Computed density, formation energy and volume per atom of selected crystals of space group P2_1/m

Using r2SCAN+D3(BJ) in the unnamed code, I worked out the density, formation energy and volume per atom for 17 crystals of space group P2_1/m, and these calculated values make up the table below.

| crystal | density (g/cm³) | formation energy (eV/atom) | volume per atom (Å³) |
|---|---|---|---|
| Y2Si2O7 | 4.1 | -3.542 | 12.7 |
| Lu2Si2O7 | 6.4 | -3.500 | 12.2 |
| La2Si2O7 | 4.6 | -3.496 | 14.7 |
| Sc2Si2O7 | 3.5 | -3.420 | 11.1 |
| MgSnO2 | 4.7 | -1.999 | 15.6 |
| ThS3 | 5.3 | -1.848 | 25.6 |
| ThSe3 | 6.7 | -1.585 | 29.1 |
| ZrTiSe2S2 | 4.5 | -1.567 | 22.4 |
| ZnSnO2 | 6.1 | -1.353 | 14.7 |
| ZnSn2O3 | 5.7 | -1.327 | 17.1 |
| ThTe3 | 7.1 | -1.153 | 35.8 |
| SrAgBiSe3 | 6.6 | -0.991 | 26.9 |
| Ga3InSe4 | 5.1 | -0.661 | 25.8 |
| SiGeSnN4 | 5.1 | -0.398 | 12.9 |
| SiH9C3Cl | 1.2 | -0.390 | 10.8 |
| SnH9C3Cl | 2.0 | -0.264 | 11.6 |
| PbH9C3Cl | 2.9 | -0.182 | 11.7 |

In most cases a higher density goes with a larger volume per atom. One exception concerns Lu2Si2O7 and ZrTiSe2S2. The density is higher for Lu2Si2O7 (6.4 g/cm³) than for ZrTiSe2S2 (4.5 g/cm³), while the volume per atom of Lu2Si2O7, at 12.2 Å³, is smaller than that of ZrTiSe2S2, at 22.4 Å³.

To obtain the density, the mean atomic mass (in u) is divided by the volume per atom (in Å³), and the result is multiplied by 1.6605 to give g/cm³. Looking at the density, the two ends of the range are ThTe3 at 7.1 g/cm³ and SiH9C3Cl at 1.2 g/cm³. If the table is split into the 3 crystals that contain chlorine and the remainder, the mean density is 2.0 g/cm³ for the first group and 5.4 g/cm³ for the second. The series ThS3 5.3 g/cm³, ThSe3 6.7 g/cm³, ThTe3 7.1 g/cm³ replaces one element by the next one down the same group, and the density increases every time.